Young's modulus, elastic constant C11 and longitudinal speed of sound for a set of crystals of two elements

Listed below are 7 crystals of two elements, each with its Young's modulus, elastic constant C11 and longitudinal speed of sound, all calculated with optB86b-vdW as implemented in VASP 6.6.1.

| crystal | structure | Young's modulus (GPa) | C11 (GPa) | longitudinal speed of sound (km/s) |
|---|---|---|---|---|
| AlN | zinc blende | 303 | 287 | 10.588 |
| Rh2Sb | antifluorite | 143 | 251 | 4.896 |
| NiSi2 | fluorite | 127 | 182 | 6.612 |
| AlP | zinc blende | 119 | 127 | 7.970 |
| AlAs | zinc blende | 98 | 105 | 5.782 |
| AlSb | zinc blende | 72 | 78 | 4.651 |
| CdSe | zinc blende | 37 | 59 | 3.507 |

At the extremes of the table are AlN, whose longitudinal speed of sound of 10.588 km/s is the highest longitudinal speed of sound listed, and CdSe, whose longitudinal speed of sound of 3.507 km/s is the lowest longitudinal speed of sound. A higher elastic constant C11 is, for the most part, accompanied by a higher longitudinal speed of sound.

Rh2Sb departs from this trend. Its elastic constant C11 is higher than that of AlP (251 GPa against 127 GPa), yet its longitudinal speed of sound is lower (4.896 km/s against 7.970 km/s). A regular decrease in the longitudinal speed of sound is seen when a single element is replaced by heavier members of its group: AlN 10.588 km/s, AlP 7.970 km/s, AlAs 5.782 km/s, AlSb 4.651 km/s.